**Computed maximum atomic spin moments for crystals that contain iron**

Calculations with LDA (VWN), run in FLEUR MaX-R8.1, provide the maximum atomic spin moments of the 13 crystals that contain iron below. The crystal structures come from an earlier relaxation with a different method, PBE. The mean atomic mass does not come from the calculations. It follows from the formula.

\begin{tabular}{lrr}
\hline
crystal & max. spin moment of an atom (μB) & mean atomic mass (u) \\
\hline
HfFe2 (P6\_3/mmc) & 1.61 & 96.7 \\
Fe3Pt (Cu3Au type) & 2.66 & 90.7 \\
Fe3Co2Pt (P4/mmm) & 2.79 & 80.1 \\
FeAuTe2 (P-3m1) & 1.05 & 127.0 \\
FeCoNi2B4 (Cm) & 0.89 & 34.4 \\
Fe3Pt2 (Immm) & 2.81 & 111.5 \\
Fe3Pd (Cu3Au type) & 2.71 & 68.5 \\
FeCoNi2B4 (Pmm2) & 0.96 & 34.4 \\
Fe2TeSe (P-6m2) & 2.61 & 79.6 \\
FePd3 (Cu3Au type) & 3.28 & 93.8 \\
MnFe2O4 (spinel) & 3.39 & 32.9 \\
FePt (P4/mmm) & 2.88 & 125.5 \\
HfFeNi (Imma) & 1.40 & 97.7 \\
\hline
\end{tabular}

The table reveals no clear link between the maximum atomic spin moment and the mean atomic mass. The mean maximum atomic spin moment is 1.08 μB for the 3 crystals that contain nickel and 2.58 μB for all other entries. No crystal here exceeds MnFe2O4 in maximum atomic spin moment (3.39 μB), and none falls below FeCoNi2B4 (Cm) (0.89 μB).